## Table of minimum direct gaps for crystals of two elements

This entry holds the minimum direct gaps of 10 crystals of two elements, as calculated with G0W0@LDA in ABINIT. These calculations start from structures relaxed earlier with rev-vdW-DF2. The mean atomic masses were worked out from the formulas alone.

| crystal | mean atomic mass (u) | minimum direct gap (eV) |
|---|---|---|
| BN (wurtzite) | 12.4 | 10.25 |
| BN (P-6m2) | 12.4 | 5.91 |
| BN (NiAs type) | 12.4 | 5.89 |
| BN (P6_3/mmc) | 12.4 | 4.96 |
| HfSe2 (CdI2 type) | 112.1 | 2.09 |
| ZrSe2 (CdI2 type) | 83.1 | 1.53 |
| SnSe2 (CdI2 type) | 92.2 | 1.24 |
| GeTe (wurtzite) | 100.1 | 1.22 |
| GeS (R3m) | 52.3 | 0.47 |
| GeTe (rock salt) | 100.1 | 0.40 |

Broadly, a larger minimum direct gap comes with a lower mean atomic mass in this table, although the pattern is not strict. For HfSe2 and GeS the order is different: HfSe2 has the larger minimum direct gap (2.09 eV versus 0.47 eV), while its mean atomic mass (112.1 u) is higher than that of GeS (52.3 u).